Overview of elastic constant C12, formation energy and elastic constant C13 in crystals of space group R3m

This table collects 11 crystals of space group R3m. Their elastic constant C12, formation energy and elastic constant C13 were calculated with VASP at the PBEsol level. These calculations cover properties, not whether a crystal can be made, and some of the crystals listed are purely hypothetical.

| crystal | C12 (GPa) | formation energy (eV/atom) | C13 (GPa) |
|---|---|---|---|
| Ti2Pt2SiGe | 128.47 | -0.94 | 113.63 |
| Hf2CoAuSn2 | 99.40 | -0.59 | 89.49 |
| ZnCdO2 | 89.90 | -1.20 | 94.62 |
| CaZnO2 | 80.08 | -2.09 | 70.06 |
| Al4AsP3 | 53.86 | -0.53 | 44.47 |
| Al2In3P5 | 49.15 | -0.32 | 41.40 |
| GaSbP6 | 46.89 | -0.02 | 34.49 |
| MgCd3Te2S2 | 37.18 | -0.59 | 33.67 |
| Cd2AsI | 37.11 | -0.26 | 10.12 |
| MgPbTeSe | 32.81 | -0.71 | 38.90 |
| HgZnTe2 | 32.44 | -0.25 | 29.61 |

If you sort by formation energy, GaSbP6 comes out on top with -0.02 eV/atom, while CaZnO2 sits at the bottom with -2.09 eV/atom. Crystals with a higher formation energy tend to have a lower elastic constant C13, though not in every case. One exception is Al2In3P5. Its formation energy is higher than that of MgCd3Te2S2 (-0.32 eV/atom against -0.59 eV/atom), yet its elastic constant C13 is higher (41.40 GPa against 33.67 GPa). Ti2Pt2SiGe and CaZnO2 form another exception. The formation energy of Ti2Pt2SiGe is -0.94 eV/atom and that of CaZnO2 is -2.09 eV/atom, so Ti2Pt2SiGe has the higher formation energy of the two. Its elastic constant C13, however, is higher: 113.63 GPa for Ti2Pt2SiGe against 70.06 GPa for CaZnO2. The mean formation energy is -1.18 eV/atom for the 3 crystals that contain zinc and -0.49 eV/atom for all the others.